**Table of longitudinal speed of sound, transverse speed of sound, Poisson's ratio and Young's modulus for crystals that contain germanium**

For 18 crystals that contain germanium, the longitudinal speed of sound, transverse speed of sound, Poisson's ratio and Young's modulus were calculated with MACE-MPA-0 in MACE 0.3.16 and are given below.

| crystal | longitudinal speed of sound (km/s) | transverse speed of sound (km/s) | Poisson's ratio | Young's modulus (GPa) |
|---|---|---|---|---|
| Si2GeSnO8 (Cmmm) | 8.8 | 5.1 | 0.2447 | 354.49 |
| Si12GeSnC10 (Amm2) | 9.0 | 5.1 | 0.2626 | 243.32 |
| SiGe2SnO8 (P2/m) | 8.1 | 4.6 | 0.2547 | 312.12 |
| MoSiGe (Pmn2_1) | 7.0 | 4.1 | 0.2406 | 295.80 |
| ScNbGe2O8 (I-4) | 7.3 | 3.6 | 0.3355 | 192.00 |
| CoRuSiGe (Pmn2_1) | 5.9 | 3.3 | 0.2781 | 218.93 |
| HfCo6Si2Ge4 (P-6m2) | 5.9 | 3.3 | 0.2825 | 238.90 |
| Si7Ge8Sn (Cm) | 5.4 | 3.0 | 0.2754 | 95.27 |
| Ni4Si3Ge (R3) | 6.0 | 2.8 | 0.3568 | 149.83 |
| Si2GeSn (P-4m2) | 5.1 | 2.7 | 0.3131 | 78.66 |
| Ti3Ir3Si2Ge (P-62m) | 5.3 | 2.7 | 0.3296 | 197.23 |
| GeO2 (P3_221) | 4.3 | 2.5 | 0.2390 | 64.52 |
| AlCoGe (Imma) | 5.5 | 2.5 | 0.3655 | 102.14 |
| MnGe3TeSe3 (P4/mmm) | 4.3 | 2.4 | 0.2711 | 84.27 |
| Hf4NiPt3Ge4 (R3m) | 4.4 | 2.2 | 0.3444 | 152.46 |
| SiGe3Sn2 (P3m1) | 4.2 | 2.1 | 0.3262 | 60.43 |
| GeSnPb2Se4 (P4/mmm) | 3.4 | 1.8 | 0.2955 | 58.46 |
| CaGe2 (I4/mmm) | 3.9 | 1.7 | 0.3851 | 36.62 |

Si2GeSnO8 has the highest Young's modulus in the table (354.49 GPa), and CaGe2 has the lowest Young's modulus (36.62 GPa). The Young's modulus follows the longitudinal speed of sound in most cases: a higher longitudinal speed of sound, a higher Young's modulus.

The trend does not hold for ScNbGe2O8 compared with HfCo6Si2Ge4. With a longitudinal speed of sound of 7.3 km/s against 5.9 km/s, ScNbGe2O8 still has the lower Young's modulus, 192.00 GPa against 238.90 GPa. Likewise, Si7Ge8Sn has a higher longitudinal speed of sound than Hf4NiPt3Ge4 (5.4 km/s vs. 4.4 km/s) but the lower Young's modulus of the two (95.27 GPa vs. 152.46 GPa). Averaged over the 11 crystals that contain silicon, the Young's modulus is 204.09 GPa, against 98.64 GPa for the rest.